## Hafnium-doped crystals: substitution energy and density of states near the Fermi level

The table gives substitution energy and density of states near the Fermi level of 9 hafnium-doped crystals. These are calculated values, obtained with PBEsol in GPAW.

```
crystal     crystal structure                      defect  substitution energy (eV)  DOS within 0.4 eV of the Fermi level (states/eV per atom)
TiC                 rock salt  Hf-doped, cell of 32 atoms                      0.28                                                        0.2
W3MoSi8                  P2/m  Hf-doped, cell of 24 atoms                      0.40                                                        0.2
Au                        bcc  Hf-doped, cell of 32 atoms                     −1.83                                                        0.3
TaNbSi4                    P2  Hf-doped, cell of 36 atoms                      0.19                                                        0.3
TaWMo2                Heusler  Hf-doped, cell of 32 atoms                      0.58                                                        0.5
Ti2NbMoSi4               Pmm2  Hf-doped, cell of 32 atoms                      0.41                                                        0.5
Zr2Si                  I4/mcm  Hf-doped, cell of 24 atoms                      0.09                                                        0.6
NaMg4Sc                 F-43m  Hf-doped, cell of 24 atoms                      1.22                                                        0.8
Ti                        fcc  Hf-doped, cell of 27 atoms                      0.20                                                        1.6
```

The density of states near the Fermi level does not follow the substitution energy in any clear way in this set.

Note on defects: neutral charge, with atoms exchanged with the pure elements.